Table of calculated substitution energy and density of states near the Fermi level for point defects in crystals that contain tellurium

Calculations with the unnamed code at the r2SCAN level yielded the substitution energy and density of states near the Fermi level reported below for 14 point defects in crystals that contain tellurium.

| crystal | crystal structure | defect | substitution energy (eV) | DOS within 0.4 eV of the Fermi level (states/eV per atom) |
|---|---|---|---|---|
| ReMoTe2S2 | Imm2 | W-doped, cell of 24 atoms | 0.47 | 0.4 |
| NiTe | NiAs type | Co-doped, +0.5% biaxial strain in the (0001) plane, cell of 32 atoms | 0.40 | 0.6 |
| La4InTe3 | I4/mmm | Pb-doped, cell of 32 atoms | −0.69 | 0.5 |
| LaTe | rock salt | Hf-doped, cell of 32 atoms | 3.71 | 0.7 |
| InTe | rock salt | Sn-doped, cell of 32 atoms | 0.38 | 0.4 |
| ScInTe2 | R3m | Sb-doped, cell of 28 atoms | 1.24 | 0.1 |
| Hf5Te4 | I4/m | Cl-doped, cell of 27 atoms | 0.55 | 0.5 |
| Cu3SbTe4 | I-42m | Ag-doped, cell of 32 atoms | 0.19 | 0.4 |
| Sb3Te2 | R-3m | I-doped, cell of 65 atoms | −0.70 | 0.5 |
| CdCu2SnTe2Se2 | Fmm2 | As-doped, cell of 32 atoms | 0.65 | 0.3 |
| Cd4TeS3 | R-3m | Al-doped, cell of 32 atoms | −0.30 | 0.1 |
| TiPtTe2Se2 | – | Sb-doped, sheet, cell of 24 atoms | 1.25 | 0.3 |
| Lu8Te | P-62m | La-doped, cell of 27 atoms | 0.32 | 0.9 |
| ZrTe | WC type | I-doped, cell of 36 atoms | 1.36 | 0.3 |

In this set of crystals, knowing the density of states near the Fermi level gives little indication of the substitution energy. Among the crystals in the table, Hf-doped LaTe has the highest substitution energy (3.71 eV), whereas I-doped Sb3Te2 has the lowest (−0.70 eV).

Defect energies are for neutral defects and for atoms exchanged with the pure elements.